**Elastic constant C33 and elastic constant C12 computed for crystals that contain nitrogen**

For 6 crystals that contain nitrogen we calculated the elastic constant C33 and elastic constant C12 with SevenNet-l3i5, using SevenNet, and the results are collected in the table below.

```
crystal            C33 (GPa)  C12 (GPa)
NbVCN (P3m1)             543      255.6
ZrHfNbN3 (I4mm)          401      255.2
ZrHf3N4 (R-3m)           372      171.6
GeSnN2 (R-3m)            302      155.8
Y2AlGaN4 (P3m1)          217       85.5
Na3Ga2Tl3N6 (P-6)        132       51.5
```

In this table the order by elastic constant C33 matches the order by elastic constant C12 exactly. At one end of the range sits NbVCN, whose elastic constant C33 is 543 GPa, and at the other end sits Na3Ga2Tl3N6, with 132 GPa.